**Calculated densities of states near the Fermi level of crystals of space group Pmm2 that contain molybdenum**

Consider the following 6 crystals of space group Pmm2 that contain molybdenum. Their densities of states near the Fermi level were calculated using SIESTA at the RPBE level, and the results are given in the table. All geometries were taken from earlier relaxations with PBEsol. Unlike the other columns, the mean atomic mass needs no calculation beyond the formula itself.

```
crystal     DOS within 0.2 eV of the Fermi level (states/eV per atom)  mean atomic mass (u)
PtIrWMo                                                           0.5                   167
ZrMoO6                                                            1.0                    35
CuIrWMo                                                           0.7                   134
AgIrWMo                                                           0.7                   145
Pt2Ir2WMo3                                                        0.5                   156
PtRhMo2                                                           0.9                   122
```

Crystals with a higher mean atomic mass tend, on the whole, to have a lower density of states near the Fermi level.